**Computed density of states near the Fermi level, net spin moment per atom and work function of films that contain cobalt**

Using SIESTA and optB88-vdW, the density of states near the Fermi level, net spin moment per atom and work function were calculated for 6 films that contain cobalt. The results are tabulated below. All calculations start from structures relaxed with LDA.

\begin{tabular}{lrrrrr}
\hline
crystal & crystal structure & film & DOS within 0.2 eV of the Fermi level (states/eV per atom) & net moment per atom (μB) & work function (eV) \\
\hline
FeCo2Pt3(11-20) & – & 8 Å, Fe at the surface & 1.127 & 1.3 & 4.68 \\
CoRh(100) & Pmmn & 5.2 Å & 1.519 & 1.2 & 4.57 \\
CoPt(11-20) & – & 8 Å, Co at the surface & 1.260 & 1.1 & 4.77 \\
Co2NiPt3(11-20) & – & 8 Å, Ni at the surface & 1.391 & 0.9 & 4.79 \\
Co2Pt3Ir(11-20) & – & 8 Å, Ir at the surface & 1.393 & 0.8 & 5.01 \\
CoAg(11-20) & WC type & 9.2 Å & 1.160 & 0.8 & 4.27 \\
\hline
\end{tabular}

No clear relation between the net spin moment per atom and the work function is apparent in this table.